**Band gap and formation energy of crystals of space group R-3m that contain oxygen: calculated values**

For 17 crystals of space group R-3m that contain oxygen, I calculated the band gap and formation energy with r2SCAN in VASP. The results are in the table below. The mean atomic mass in the table is not a result of the calculations. It follows directly from the formula.

```
crystal      mean atomic mass (u)  band gap (eV)  formation energy (eV/atom)
Zr4HfO10                     46.9           3.90                      −3.767
Y4HfTi3O14                   41.0           3.44                      −3.763
La4HfTi3O14                  50.1           3.42                      −3.718
HfTiO4                       48.4           1.93                      −3.448
La4Si3O12                    43.8           4.49                      −3.390
Sr3V2O8                      37.9           4.05                      −3.156
HfNb3O8                      48.8           0.00                      −2.898
LuSiO                        73.0           0.88                      −2.349
LiMoO2                       33.7           0.00                      −2.054
CaHgO2                       68.2           2.64                      −1.918
NaCoO2                       28.5           1.72                      −1.628
NaBiO2                       66.0           1.31                      −1.406
RbBiO2                       81.6           1.09                      −1.363
Zn2PdPtO4                    62.0           0.00                      −0.929
SrPd4O8                      49.3           0.00                      −0.882
Al2AsCNO                     28.5           0.00                      −0.709
CuAuO2                       73.1           0.00                      −0.079
```

There is a general tendency for the band gap to be smaller where the formation energy is higher. An exception can be seen in NaBiO2, whose formation energy (−1.406 eV/atom) is higher than that of HfNb3O8 (−2.898 eV/atom), while its band gap (1.31 eV) is larger than that of HfNb3O8 (0.00 eV). Although the formation energy of HfTiO4 and that of La4Si3O12 are almost equal, at −3.448 eV/atom and −3.390 eV/atom, their band gap differs clearly: 1.93 eV against 4.49 eV.